### Formation energy, maximum atomic spin moment and mean nearest-neighbour distance for crystals of space group P-6m2

Using PBE+D3(BJ) as implemented in GPAW 26.7.0, the formation energy, maximum atomic spin moment and mean nearest-neighbour distance were calculated for 11 crystals of space group P-6m2. The results are shown below. Unlike the other columns, the mean atomic mass comes straight from the formula and not from the calculations.

| crystal | formation energy (eV/atom) | max. spin moment of an atom (μB) | mean atomic mass (u) | mean nearest-neighbour distance (Å) |
|---|---|---|---|---|
| Ti3ReS8 | -1.070 | 0.14 | 49 | 2.4127 |
| TaV2MoS8 | -1.034 | 0.79 | 53 | 2.3934 |
| VW3S8 | -0.973 | 0.72 | 72 | 2.3922 |
| TiV3Se4S4 | -0.914 | 0.82 | 54 | 2.4226 |
| NbMnS4 | -0.864 | 1.24 | 46 | 2.3735 |
| NbVSe4 | -0.767 | 0.90 | 77 | 2.5409 |
| LaVSe4 | -0.739 | 1.90 | 84 | 2.7692 |
| ReWMo2Se8 | -0.505 | 0.00 | 99 | 2.5269 |
| TaReSe4 | -0.477 | 0.36 | 114 | 2.5513 |
| VAlTe4 | -0.159 | 0.89 | 98 | 2.7402 |
| VGaTe4 | -0.087 | 0.73 | 105 | 2.7534 |

If we order the crystals by mean nearest-neighbour distance, the mean atomic mass mostly increases along the list as well. A case that runs against it is LaVSe4, whose mean nearest-neighbour distance of 2.7692 Å exceeds the 2.5513 Å of TaReSe4, while its mean atomic mass of 84 u is lower than the value for TaReSe4, 114 u. NbVSe4 and TaReSe4 have nearly the same mean nearest-neighbour distance (2.5409 Å and 2.5513 Å), but clearly different mean atomic masses (77 u and 114 u).

Whether all of these crystals can be made is not something such calculations reveal. Some have only been studied on paper.